**Computed elastic constant C44, mean nearest-neighbour distance, elastic constant C12 and minimum optical phonon frequency for crystals that contain iron**

The table lists the elastic constant C44, mean nearest-neighbour distance, elastic constant C12 and minimum optical phonon frequency of 13 crystals that contain iron. All values come from calculations with EAM in LAMMPS 22 Jul 2025.

| crystal | C44 (GPa) | mean nearest-neighbour distance (Å) | C12 (GPa) | min. optical phonon at Γ (cm⁻¹) |
|---|---|---|---|---|
| Fe2CoNi (P4mm) | 97 | 2.51 | 39 | 51.55 |
| Fe2CoNi2 (I4mm) | 111 | 2.50 | 57 | 126.62 |
| Fe4Ni3Pt (I4/mmm) | 96 | 2.52 | 58 | 75.93 |
| FeNi5Pt2 (P4/mmm) | 101 | 2.53 | 113 | 72.79 |
| Fe3Ni4Pt (R-3m) | 49 | 2.51 | 128 | 97.08 |
| FeCo6Pt (P4/mmm) | 99 | 2.51 | 151 | 113.70 |
| Fe3Ni3Pt2 (P4mm) | 98 | 2.53 | 164 | 92.10 |
| FeCoPd2 (I-4m2) | 85 | 2.65 | 177 | 154.52 |
| Fe2Ni3Pt3 (P-4m2) | 86 | 2.55 | 178 | 87.27 |
| FePd2Pt (F-43m) | 65 | 2.62 | 182 | 125.17 |
| FeCoPt2 (R-3m) | 51 | 2.61 | 183 | 50.91 |
| FeNiPt2 (P3m1) | 55 | 2.52 | 192 | 60.57 |
| Fe5W3 (Im-3m) | 138 | 2.56 | 211 | 104.11 |

No crystal here exceeds FeCoPd2 in mean nearest-neighbour distance (2.65 Å), and none falls below Fe2CoNi2 (2.50 Å). The elastic constant C12 and the mean nearest-neighbour distance mostly rise together: a higher elastic constant C12 usually comes with a larger mean nearest-neighbour distance. One exception involves FeNiPt2 and FeCoPd2. The elastic constant C12 of FeNiPt2 (192 GPa) exceeds that of FeCoPd2 (177 GPa), while its mean nearest-neighbour distance (2.52 Å) is smaller than that of FeCoPd2 (2.65 Å).